### Calculated minimum direct gap and density for crystals that contain magnesium

For 16 crystals that contain magnesium, I give the minimum direct gap and density below. These are calculated values, obtained with r2SCAN as implemented in VASP.

```
crystal	minimum direct gap (eV)	density (g/cm³)
MgCdTe2 (P-4m2)	2.00	4.716
MgIr2O4 (spinel)	1.56	9.594
MgCd2S3 (P6_3mc)	2.13	3.901
Mg3Sc2Al3InO12 (Cm)	4.45	3.994
MgZn2Se3 (P3m1)	2.11	4.550
MgZrCdGeO6 (R3)	3.76	5.888
MgCd3Se2S2 (R3m)	1.36	4.584
Mg3Hg2S5 (I-4m2)	1.37	4.399
Mg3ZnO4 (Pm-3m)	4.32	4.473
Mg3Sb2 (P-3m1)	1.74	4.015
MgIn2O4 (spinel)	2.58	5.888
Mg5ZnTe6 (P31m)	2.81	4.013
Mg3AsP (Cmme)	1.02	2.659
BaMgHfTiO6 (F-43m)	2.22	6.224
Mg4CdSe5 (R3m)	2.26	3.755
BaCaMg4P4 (P2/m)	1.65	2.829
```

- For density, the range runs from 2.659 g/cm³ for Mg3AsP up to 9.594 g/cm³ for MgIr2O4.
- In this table, the minimum direct gap and the density show no clear relation.
- For the 6 entries that contain oxygen, the mean density comes to 6.010 g/cm³. For the others it is 3.942 g/cm³.